The table below lists the band gap, magnetocrystalline anisotropy per volume, orbital moment of the most magnetic element and maximum atomic spin moment of 9 crystals that contain manganese, all calculated with LDA in GPAW 26.7.0. The crystal structures had been relaxed beforehand with a different method, PBEsol.

```json
[
  {"crystal": "BaMnF6", "structure": "R-3m", "band gap (eV)": 2.01, "magnetic anisotropy per volume, positive for an easy axis (MJ/m³)": -0.14, "orbital moment of the most magnetic element (μB)": -0.014, "max. spin moment of an atom (μB)": 2.7},
  {"crystal": "SrMnF6", "structure": "R-3m", "band gap (eV)": 1.95, "magnetic anisotropy per volume, positive for an easy axis (MJ/m³)": -0.15, "orbital moment of the most magnetic element (μB)": -0.013, "max. spin moment of an atom (μB)": 2.7},
  {"crystal": "KMnSb", "structure": "P4/nmm", "band gap (eV)": 0.50, "magnetic anisotropy per volume, positive for an easy axis (MJ/m³)": 0.89, "orbital moment of the most magnetic element (μB)": 0.055, "max. spin moment of an atom (μB)": 3.5},
  {"crystal": "SrMnSeO6", "structure": "P312", "band gap (eV)": 0.38, "magnetic anisotropy per volume, positive for an easy axis (MJ/m³)": 0.16, "orbital moment of the most magnetic element (μB)": -0.011, "max. spin moment of an atom (μB)": 2.5},
  {"crystal": "Mn3Ga", "structure": "Cu3Au type", "band gap (eV)": 0.00, "magnetic anisotropy per volume, positive for an easy axis (MJ/m³)": 0.00, "orbital moment of the most magnetic element (μB)": 0.018, "max. spin moment of an atom (μB)": 1.3},
  {"crystal": "MnAlCo2", "structure": "Heusler", "band gap (eV)": 0.00, "magnetic anisotropy per volume, positive for an easy axis (MJ/m³)": 0.00, "orbital moment of the most magnetic element (μB)": 0.026, "max. spin moment of an atom (μB)": 2.5},
  {"crystal": "Mn6AlGa", "structure": "P4/mmm", "band gap (eV)": 0.00, "magnetic anisotropy per volume, positive for an easy axis (MJ/m³)": -1.30, "orbital moment of the most magnetic element (μB)": 0.008, "max. spin moment of an atom (μB)": 0.8},
  {"crystal": "Mn3FeIr12", "structure": "Im-3m", "band gap (eV)": 0.00, "magnetic anisotropy per volume, positive for an easy axis (MJ/m³)": 0.00, "orbital moment of the most magnetic element (μB)": 0.139, "max. spin moment of an atom (μB)": 2.1},
  {"crystal": "CaMn2Sb2", "structure": "P-3m1", "band gap (eV)": 0.00, "magnetic anisotropy per volume, positive for an easy axis (MJ/m³)": -1.31, "orbital moment of the most magnetic element (μB)": 0.056, "max. spin moment of an atom (μB)": 2.7}
]
```

The magnetocrystalline anisotropy per volume and the band gap show no obvious connection across these crystals. For the magnetocrystalline anisotropy per volume, the extremes are KMnSb (0.89 MJ/m³) and CaMn2Sb2 (-1.31 MJ/m³), the former being the highest and the latter the lowest.